The table lists the maximum atomic spin moment and maximum gap near the Fermi level of 7 point defects in crystals that contain lithium, calculated with r2SCAN in VASP. All crystal structures had first been relaxed with PBE, and the calculations start from these.

```
crystal	crystal structure	defect	max. spin moment of an atom (μB)	max. gap near the Fermi level (eV)
Li6Hf2O7	C2/c	Y-doped, cell of 30 atoms	0.2	4.550
LiC	Immm	Li vacancy, cell of 31 atoms	0.1	3.703
LiTaO3	R3c	Li-on-Ta antisite, cell of 40 atoms	0.8	2.293
Li2Si2O5	Ccc2	V-doped, cell of 36 atoms	1.0	2.446
LiIO3	P6_3	I vacancy, cell of 29 atoms	0.4	1.839
Li3SbTe4	P-43m	Te-on-Sb antisite, cell of 32 atoms	0.1	0.480
LiH2N	I-4	Li vacancy (4-fold site), cell of 31 atoms	0.2	3.459
```

Sorting the crystals by maximum gap near the Fermi level leaves the maximum atomic spin moment without any clear order, so the two appear unrelated in this set. A mean maximum atomic spin moment of 0.6 μB is found for the 4 crystals that contain oxygen, against 0.1 μB for the remaining ones.